Crystals of three elements compared by elastic constant C33, Poisson's ratio and Debye temperature

We report here the elastic constant C33, Poisson's ratio and Debye temperature of 15 crystals of three elements. Each value comes from a SevenNet-l3i5 calculation run in SevenNet 0.13.0.

```
crystal            C33 (GPa)  Poisson's ratio  elastic Debye temperature (K)
Co2NiRu2 (R3m)           311            0.298                            395
Ti3TaCo8 (R3m)           305            0.342                            395
Ta6Si2B (P-62m)          302            0.313                            345
Al3Ni2Ru (P-3m1)         267            0.375                            393
ScGaO3 (R32)             261            0.320                            584
ThPt2Si2 (Fmmm)          248            0.371                            239
FeCo2Si6 (P-3m1)         243            0.439                            315
ZrAl6W (P4/mmm)          211            0.347                            369
Ni9Sn2Sb (I4/mmm)        205            0.371                            324
ScAlAs2 (P4/mmm)         127            0.340                            312
InCu2N (R-3m)            120            0.432                            191
Cd2HgF6 (P-3m1)          111            0.387                            249
Al4CuAg (P4/mmm)          94            0.357                            319
SiGe2Sn3 (P3m1)           87            0.364                            197
In3Sb2As (P3m1)           65            0.343                            167
```

When the crystals are compared pairwise, the one with the higher Debye temperature mostly has the higher elastic constant C33 too. An exception is found in Al4CuAg and ThPt2Si2. The Debye temperature is 319 K for Al4CuAg and 239 K for ThPt2Si2, so Al4CuAg has the higher Debye temperature, while its elastic constant C33, 94 GPa, is lower than that of ThPt2Si2, 248 GPa. Of all entries, In3Sb2As shows the lowest Debye temperature, 167 K, and ScGaO3 the highest, 584 K. Although FeCo2Si6 and ScAlAs2 are very close in Debye temperature, at 315 K and 312 K, their values of the elastic constant C33, 243 GPa and 127 GPa, are clearly apart.